Crystals of space group C222: volume per atom and effective hole mass

Volume per atom and effective hole mass were calculated for 7 crystals of space group C222 with r2SCAN in VASP and are collected below.

```
crystal	volume per atom (Å³)	hole mass (mₑ)
In6AsP5	26.17	0.1
Ga6AsP5	20.61	0.2
ZnBeCd3Te4Se	29.87	0.3
Al6AsP5	20.86	0.3
Y2Sc5InN8	12.46	0.4
MgZn5O6	11.85	0.7
Si2SnO6	16.17	2.0
```

The largest effective hole mass belongs to Si2SnO6 (2.0 mₑ) and the smallest to In6AsP5 (0.1 mₑ). Crystals with a larger volume per atom mostly have a smaller effective hole mass.

ZnBeCd3Te4Se and Ga6AsP5 go against the trend. Volume per atom: 29.87 Å³ and 20.61 Å³. Effective hole mass: 0.3 mₑ and 0.2 mₑ, so the effective hole mass of ZnBeCd3Te4Se is larger. Down the group, effective hole mass falls at each step: Al6AsP5 0.3 mₑ, Ga6AsP5 0.2 mₑ, In6AsP5 0.1 mₑ.